For 9 crystals that contain gold we calculated the density, formation energy and mean nearest-neighbour distance with rSCAN in VASP 6.6.1. The values are set out in the following table.

| crystal | density (g/cm³) | formation energy (eV/atom) | mean nearest-neighbour distance (Å) |
|---|---|---|---|
| Al2Au (antifluorite) | 7.69 | -0.482 | 2.601 |
| AuGe4 (Ccce) | 8.48 | 0.277 | 2.626 |
| AuSn4 (Ccce) | 8.78 | 0.019 | 2.887 |
| AuSi4 (Ccce) | 6.34 | 0.407 | 2.447 |
| Ag3Au (Cu3Au type) | 12.52 | -0.058 | 2.901 |
| InAu4Pd7 (P-43m) | 11.73 | 0.192 | 2.661 |
| AlGaAu2Se4 (I-4) | 6.87 | -0.478 | 2.461 |
| NdAu2Ge2 (I4/mmm) | 10.97 | -0.583 | 2.704 |
| In7Au4Pd (P-43m) | 10.24 | -0.245 | 2.814 |

At the top of the range for density is Ag3Au, with 12.52 g/cm³. At the bottom is AuSi4, with 6.34 g/cm³. There is a general tendency for the mean nearest-neighbour distance to be larger where the density is higher. This does not hold for every pair. InAu4Pd7 has the higher density (11.73 g/cm³ against 8.78 g/cm³ for AuSn4), yet its mean nearest-neighbour distance is smaller: 2.661 Å against 2.887 Å.